**Values of volume per atom, bulk modulus and density in crystals of space group P4/nmm**

All values in the table were calculated with HSE06 using the unnamed code. They cover the volume per atom, bulk modulus and density of 16 crystals of space group P4/nmm.

```
crystal  volume per atom (Å³)  bulk modulus (GPa)  density (g/cm³)
TaCrN                   10.89              332.56            12.55
TaNbN                   12.96              279.67            12.30
V2Pd                    13.65              197.49             8.45
NiSiGe                  14.06              141.87             6.27
TaNbAl6                 15.70              139.28             5.76
ZrCoGe2                 15.84              141.18             7.74
ZrNiGe2                 16.07              127.01             7.63
TaPd                    16.35              223.12            14.59
ZrPtGe2                 17.21              137.44            10.41
ZrTiCu                  17.46              116.60             6.42
HfTaSi                  17.76              175.08            12.08
ZrTaSi                  18.06              169.07             9.20
ZrTiAg                  19.15              113.68             7.14
LaSnO                   23.30               66.12             6.50
ScHfSn                  23.41               88.67             8.09
LaPbO                   24.15               61.26             8.30
```

In the table, TaCrN has the smallest volume per atom, 10.89 Å³, and LaPbO the largest, 24.15 Å³. Across the table, the bulk modulus largely falls as the volume per atom rises. The trend does not hold for ZrTaSi compared with ZrNiGe2. With a volume per atom of 18.06 Å³ against 16.07 Å³, ZrTaSi still has the higher bulk modulus, 169.07 GPa against 127.01 GPa.